Here we have 15 point defects in crystals that contain copper. Their defect formation energy, density of states near the Fermi level and maximum shift of a host atom were computed with r2SCAN, using VASP 6.6.1.

| crystal | crystal structure | defect | defect formation energy (eV) | DOS within 0.4 eV of the Fermi level (states/eV per atom) | max. shift of a host atom (Å) |
|---|---|---|---|---|---|
| Al5Cu | P-3m1 | Al vacancy (site 2 of 3), cell of 23 atoms | 0.6 | 0.3 | 0.045 |
| Al4CuPt | I422 | Cu-on-Al antisite, cell of 24 atoms | 0.7 | 0.3 | 0.155 |
| HfCu2P2 | P-3m1 | Cu interstitial, cell of 31 atoms | 1.4 | 0.2 | 0.106 |
| MgCuSi | P-62m | Mg vacancy, cell of 26 atoms | 1.5 | 0.4 | 0.289 |
| Al6Cu2Ru | P-3m1 | Cu vacancy, cell of 35 atoms | 1.0 | 0.3 | 0.692 |
| LiBeCuIr | F-43m | Li-on-Be antisite, cell of 32 atoms | 1.3 | 0.3 | 0.073 |
| Al6CuPt | P4/mmm | Al-on-Pt antisite, cell of 32 atoms | 2.2 | 0.3 | 0.092 |
| Al3CoCuIr | P4mm | Cu vacancy, cell of 23 atoms | 0.6 | 0.3 | 0.069 |
| Al7Cu | C2/m | Al vacancy (site 3 of 4), cell of 23 atoms | 0.9 | 0.4 | 0.214 |
| Ba2CuHgO4 | P4/mmm | Li interstitial, cell of 33 atoms | −0.4 | 0.2 | 1.496 |
| Ta2Cu3Ag | P3m1 | Cu-on-Ag antisite, cell of 24 atoms | −0.1 | 0.5 | 0.102 |
| MgCuSn | half-Heusler | Sn vacancy, cell of 23 atoms | 2.3 | 0.3 | 0.139 |
| Al3NiCuPt | P4mm | Pt vacancy, cell of 23 atoms | 1.5 | 0.3 | 0.109 |
| Cu3Ag | Cu3Au type | Cu vacancy, cell of 31 atoms | 0.9 | 0.3 | 0.124 |
| NaCu4S4 | P-3m1 | S-on-Cu antisite (3-fold site), cell of 36 atoms | 2.3 | 0.2 | 0.193 |

Of all entries, the Li interstitial in Ba2CuHgO4 has the largest maximum shift of a host atom, at 1.496 Å, and the Al vacancy in Al5Cu the smallest, at 0.045 Å. Knowing the defect formation energy of a crystal here tells you little about its maximum shift of a host atom.

A note on conventions: the defects are neutral, and atoms are exchanged with the pure elements.